### Effective electron mass and minimum direct gap for a set of crystals that contain sulfur

Using GPAW 26.7.0 at the rSCAN level, we obtained the effective electron mass and minimum direct gap of 15 crystals that contain sulfur, as listed below. Structural relaxation had been carried out beforehand with r2SCAN.

```
crystal,structure,electron mass (mₑ),minimum direct gap (eV)
BeAl2P2S,P-6m2,0.357,1.33
NbCu3Te2S2,Cmm2,0.959,1.61
Sc2BeP2S,P-6m2,0.646,1.45
Zn6TeSe3S2,Pm,0.147,1.45
Mg2ZnCdS4,Cm,0.219,2.61
ZnCuAgGeS4,I-4,0.159,0.70
Ag3SCl,R3,0.245,1.23
Ag3SI,R3,0.191,1.39
Ag3SBr,R3,0.219,1.30
TiZnCuAgS4,I-4,1.360,1.14
BeIn2P2S,P-6m2,0.384,0.77
Lu2BeP2S,P-6m2,0.571,1.74
NbCu3S2O2,Cmm2,0.461,1.85
GeSnSeS,R3m,0.277,0.43
ZnCuAgSiS4,I-4,0.228,1.51
```

Among the crystals listed, the largest effective electron mass is found for TiZnCuAgS4, at 1.360 mₑ, while Zn6TeSe3S2 has the smallest, at 0.147 mₑ. For these crystals, knowing the minimum direct gap gives little indication of the effective electron mass. Averaged over the 5 crystals that contain copper, the effective electron mass is 0.633 mₑ. The remaining ones average 0.326 mₑ. For Ag3SCl 0.245 mₑ, Ag3SBr 0.219 mₑ, Ag3SI 0.191 mₑ, each step down the group lowers the effective electron mass.